### Computed values of band gap, effective electron mass and electron affinity for sheets that contain thallium

Below are 6 sheets that contain thallium with their band gap, effective electron mass and electron affinity. All values are calculated, with rev-vdW-DF2 in VASP.

\begin{tabular}{lrrrr}
\hline
crystal & form & band gap (eV) & electron mass (mₑ) & electron affinity (eV) \\
\hline
Tl2O & 4 layers & 0.812 & 0.427 & 4.045 \\
Tl4O3 & 2 layers & 0.976 & 0.345 & 3.750 \\
Al2InTlBr8 & single layer & 2.364 & 0.577 & 3.863 \\
AlTlBr4 & single layer & 2.659 & 0.572 & 3.831 \\
TlF & 4 layers & 3.000 & 0.333 & 2.811 \\
TlGeF3 & 2 layers & 3.444 & 0.856 & 2.623 \\
\hline
\end{tabular}

No crystal here has a band gap above that of TlGeF3 (3.444 eV) or below that of Tl2O (0.812 eV). The electron affinity and the band gap tend to move in opposite directions, with some exceptions. One deviation concerns Al2InTlBr8 and Tl4O3: with 3.863 eV against 3.750 eV, Al2InTlBr8 has the larger electron affinity, yet its band gap, 2.364 eV, is larger than the 0.976 eV of Tl4O3.